Indium vacancies compared by defect formation energy, outward shift of the neighbours and maximum shift of a host atom

With MACE-MPA-0 in MACE, we calculate the defect formation energy, outward shift of the neighbours and maximum shift of a host atom of 13 indium vacancies and list them below.

```
crystal,crystal structure,defect,defect formation energy (eV),mean outward shift of neighbours (Å),max. shift of a host atom (Å)
InTe,–,"In vacancy, sheet, cell of 35 atoms",0.976,-0.7,1.4
In3SbAsN,P3m1,"In vacancy (next to 1 As and 3 Sb), cell of 23 atoms",0.504,-0.5,0.5
AlGa3In2As6,Pm,"In vacancy (site 1 of 2), cell of 23 atoms",2.097,-0.4,0.4
AlIn5As6,P3m1,"In vacancy (site 5 of 5), cell of 35 atoms",2.272,-0.3,0.3
In5As3P2,Imm2,"In vacancy (next to 4 As), cell of 29 atoms",2.064,-0.3,0.3
GaIn3Sb2As2,P-4m2,"In vacancy (next to 4 As), cell of 31 atoms",2.002,-0.3,0.3
AlInSbAs,P3m1,"In vacancy, cell of 35 atoms",1.681,-0.3,0.3
AlGa3In2P6,Cm,"In vacancy (site 1 of 2), cell of 23 atoms",2.643,-0.2,0.2
Ca3InO,Pm-3m,"In vacancy, cell of 34 atoms",1.866,0.1,0.1
Ga3InN4,P6_3mc,"In vacancy, cell of 31 atoms",5.186,0.1,0.2
In2O3,Pbca,"In vacancy (site 1 of 2), cell of 39 atoms",3.137,0.2,0.3
In4As2PN,R3m,"In vacancy (next to 1 N), cell of 31 atoms",3.629,0.2,0.3
In2SiGeO7,Cm,"In vacancy, cell of 32 atoms",8.769,0.3,0.7
```

We find the highest defect formation energy for the In vacancy in In2SiGeO7, at 8.769 eV, and the lowest defect formation energy for the In vacancy in In3SbAsN, at 0.504 eV. Where the defect formation energy is higher, the outward shift of the neighbours tends to be larger too. Compare the In vacancy in AlIn5As6 and the In vacancy in Ca3InO. The defect formation energy of the In vacancy in AlIn5As6 is higher, 2.272 eV against 1.866 eV, but its outward shift of the neighbours is smaller: -0.3 Å against 0.1 Å. On average, the defect formation energy is 4.591 eV for the 3 crystals that contain oxygen and 2.305 eV for the others. We treat the defects as neutral and take the pure elements as the source and sink of exchanged atoms.